# Point defects in crystals that contain nitrogen: density of states near the Fermi level and change in volume per atom

The density of states near the Fermi level and change in volume per atom listed here for 15 point defects in crystals that contain nitrogen are calculated values (PBE, VASP 6.6.1).

```
crystal	crystal structure	defect	DOS within 0.4 eV of the Fermi level (states/eV per atom)	change in volume (%)
ZrTiN2	R-3m	W-doped, cell of 28 atoms	0.41	0.12
InN	rock salt	25% O	0.15	4.55
Hf2TiN3	Immm	10% Ta	0.39	-0.58
TaNbCN	P3m1	25% O, −0.5% biaxial strain in the (0001) plane	0.37	0.80
Zr2HfN3	P-3m1	25% Nb	0.29	-2.12
HfN	rock salt	P-doped, cell of 32 atoms	0.30	3.41
In4SbP2N	Pmm2	12.5% Sn	0.18	0.55
ZrWN2	P-6	16.7% Ti	0.16	-1.80
Zr2CN	P-3m1	B-doped, cell of 36 atoms	0.24	0.62
TiMoN2	P3m1	25% P	0.56	10.84
TaNbN2	Pmc2_1	12.5% Ti	0.37	-0.24
ZrHfN2	Pmma	25% Pb	0.31	5.79
B5PN4	R3m	8.33% C	0.03	0.61
ZrHfCN	R3m	B-doped, cell of 28 atoms	0.24	0.82
MoN	P6_3/mmc	C-doped, cell of 32 atoms	0.42	0.19
```

The highest density of states near the Fermi level belongs to TiMoN2 with 25% P, at 0.56 states/eV per atom, and the lowest density of states near the Fermi level to B5PN4 with 8.33% C, at 0.03 states/eV per atom. Here the change in volume per atom gives no clear indication of the density of states near the Fermi level.